This table gives the mean nearest-neighbour distance and density of states near the Fermi level for 6 crystals that contain copper. The values come from calculations with PBE+D3, done in Quantum ESPRESSO. The mean atomic mass is not a result of the calculations. It follows from the formula.

```
crystal     structure  mean atomic mass (u)  mean nearest-neighbour distance (Å)  DOS within 0.2 eV of the Fermi level (states/eV per atom)
CaCuO2         P4/mmm                  33.9                                2.067                                                       0.18
AlCu           P4/mmm                  45.3                                2.577                                                       0.32
Cu3As      Cu3Au type                  66.4                                2.606                                                       0.29
MgCuSb   half-Heusler                  69.9                                2.664                                                       0.14
Cu3Au      Cu3Au type                  96.9                                2.626                                                       0.28
CdCuSb   half-Heusler                  99.2                                2.723                                                       0.31
```

Of all crystals in the table, AlCu has the highest density of states near the Fermi level, at 0.32 states/eV per atom. The lowest density of states near the Fermi level belongs to MgCuSb, at 0.14 states/eV per atom. No clear link between the density of states near the Fermi level and the mean atomic mass can be seen here.